### A table of computed distance to the site's neighbours and change in volume per atom for point defects in crystals that contain arsenic

This table gives computed distance to the site's neighbours and change in volume per atom for 9 point defects in crystals that contain arsenic. The calculations used GFN1-xTB as implemented in tblite 0.8.0.

```
crystal,crystal structure,defect,mean distance to neighbours (Å),change in volume (%)
BAs,P6_3/mmc,"C-doped, cell of 48 atoms",1.544,-0.88
InAs,wurtzite,"C-doped, cell of 36 atoms",2.266,-3.38
Al6As3P2N,P31m,"Sn-doped, cell of 36 atoms",2.298,0.00
GaAlAs2,Cm,"Si-doped, cell of 24 atoms",2.358,0.07
Ga5BAs6,P3m1,"Mg-doped, cell of 48 atoms",2.466,1.79
Al3Ga2As5,R3m,"Ge-doped, cell of 30 atoms",2.540,1.61
AlGa4As5,Imm2,"Ge-doped, cell of 30 atoms",2.577,1.22
Al2Ga3As5,Imm2,"Hg-doped, cell of 30 atoms",2.691,1.39
AlGa2As2P,P3m1,"Te-doped, cell of 24 atoms",2.750,4.53
```

In most cases, the crystals with a larger change in volume per atom also have a larger distance to the site's neighbours. The trend does not hold for Mg-doped Ga5BAs6 and Ge-doped AlGa4As5. Mg-doped Ga5BAs6 has a change in volume per atom of 1.79 %, which is larger than the 1.22 % of Ge-doped AlGa4As5. Its distance to the site's neighbours of 2.466 Å is still smaller than the 2.577 Å of Ge-doped AlGa4As5.